Each of the 14 crystals that contain hafnium in the table was calculated with PBEsol in VASP 6.6.1, and the columns give the resulting maximum atomic spin moment and formation energy.

```
crystal             max. spin moment of an atom (μB)  formation energy (eV/atom)
NaHf2FeO6 (I-42m)                              3.908                       -2.55
SrHfFe2O6 (R32)                                2.596                       -2.20
ErHf (WC type)                                 2.450                        0.13
HfMn3Fe3SiGe5 (P2)                             1.837                       -0.37
HfV2WO8 (Pmmm)                                 1.667                       -2.54
HfTiNbVO8 (Pm)                                 1.561                       -2.96
ZrHfRuPb3O9 (P3m1)                             1.364                       -2.09
HfRuSn2O6 (I4/m)                               1.271                       -1.78
BaHfCoO4 (I4mm)                                1.260                       -2.43
ZrHf2VO8 (C2/m)                                1.054                       -3.18
HfVO4 (P-4m2)                                  1.039                       -2.87
HfTiCu3 (P2_1/m)                               0.258                       -0.13
HfTi2NbO8 (Imm2)                               0.216                       -3.13
HfCoIrSi2 (Cmme)                               0.197                       -0.86
```

- The largest maximum atomic spin moment in the table belongs to NaHf2FeO6 (3.908 μB), the smallest to HfCoIrSi2 (0.197 μB).
- The formation energy does not follow the maximum atomic spin moment in any clear way here.
- For the 3 crystals that contain iron, the mean maximum atomic spin moment comes to 2.780 μB. The remaining crystals average 1.122 μB.